This section treats 18 crystals that contain iron. The table gives their mean nearest-neighbour distance and maximum atomic spin moment, each computed with PBE in VASP.

| crystal | mean nearest-neighbour distance (Å) | max. spin moment of an atom (μB) |
|---|---|---|
| FeAsO3 (R3m) | 1.86 | 3.765 |
| AlGaFe2F10 (C2/m) | 1.87 | 3.665 |
| K2LiFeH6 (P4/mmm) | 1.94 | 2.462 |
| Ca2NbFeO6 (Amm2) | 2.05 | 3.075 |
| Fe2CuPdN (P4/mmm) | 2.09 | 2.608 |
| FeNi3B2 (Fmm2) | 2.13 | 1.882 |
| Fe4Te3S (I4mm) | 2.38 | 1.808 |
| Fe4CoNi2 (R-3m) | 2.43 | 2.755 |
| Fe4Ni3 (C2/m) | 2.44 | 2.602 |
| Fe7Pt (Cmmm) | 2.45 | 2.689 |
| FeMoGe2 (P2_1) | 2.46 | 1.872 |
| Fe2CoNi2 (Cm) | 2.48 | 2.643 |
| FeNi (I4_1/amd) | 2.51 | 2.657 |
| Fe9NiPt2 (P4/mmm) | 2.53 | 2.840 |
| Fe2Ni3Ag3 (P4mm) | 2.56 | 3.024 |
| Fe3Mo3GeSn (Pm) | 2.59 | 2.269 |
| CdFeTe2 (P-4m2) | 2.68 | 3.019 |
| FePd (NiAs type) | 2.68 | 2.930 |

Consider Fe2CuPdN and FeNi. Their maximum atomic spin moment nearly coincides at 2.608 μB and 2.657 μB, while the mean nearest-neighbour distance takes the distinct values 2.09 Å and 2.51 Å. Across the table, the maximum atomic spin moment and the mean nearest-neighbour distance vary without a recognizable pattern.